**Worked example: maximum shift of a host atom and defect formation energy of point defects in crystals that contain oxygen**

Consider 15 point defects in crystals that contain oxygen. For each of them, maximum shift of a host atom and defect formation energy were calculated with PET-OMat-S, using UPET, and the results are collected in the table.

| crystal | crystal structure | defect | max. shift of a host atom (Å) | defect formation energy (eV) |
|---|---|---|---|---|
| ZrHf3O8 | P2/m | Li interstitial, cell of 25 atoms | 0.28 | −0.451 |
| Ag5Pb2O6 | P-31m | Pb-on-Ag antisite (6-fold site), cell of 26 atoms | 0.36 | −0.102 |
| La2LuY3O9 | Cm | La-on-Y antisite (site 1 of 3), cell of 30 atoms | 0.13 | 0.340 |
| CuO | P4_2/mmc | O vacancy, cell of 31 atoms | 0.12 | 0.724 |
| NbSbO4 | Pna2_1 | Nb interstitial, cell of 49 atoms | 0.85 | 1.023 |
| ZrO2 | I4_1/amd | O vacancy, cell of 29 atoms | 0.07 | 1.093 |
| YClO | P4/nmm | Li interstitial, cell of 25 atoms | 0.06 | 1.178 |
| Na3CuO2 | Ibam | Cu vacancy, cell of 23 atoms | 0.43 | 1.302 |
| ZrHfCO | R3m | C vacancy, cell of 27 atoms | 0.07 | 2.957 |
| MgCdSn2O6 | R3 | Cd vacancy, cell of 39 atoms | 0.18 | 5.315 |
| Mg2ZnO3 | Pmmm | Mg vacancy (site 1 of 3), cell of 47 atoms | 0.15 | 7.174 |
| GaInO3 | R32 | In vacancy, cell of 39 atoms | 0.40 | 7.403 |
| BaSrTi2O6 | P4mm | Ba vacancy, cell of 39 atoms | 0.07 | 7.909 |
| Mg3B2O6 | Pnnm | Mg vacancy (site 1 of 2), cell of 43 atoms | 0.18 | 8.924 |
| Mg2GeSnO6 | R3 | Ge vacancy, cell of 39 atoms | 0.26 | 10.579 |

Reading down the column, the Nb interstitial in NbSbO4 has the largest maximum shift of a host atom, 0.85 Å, and the Li interstitial in YClO the smallest, 0.06 Å. Plotted against each other, defect formation energy and maximum shift of a host atom would show no clear trend in this table.

Here the defects carry no charge, and the energies assume atoms are exchanged with the pure elements.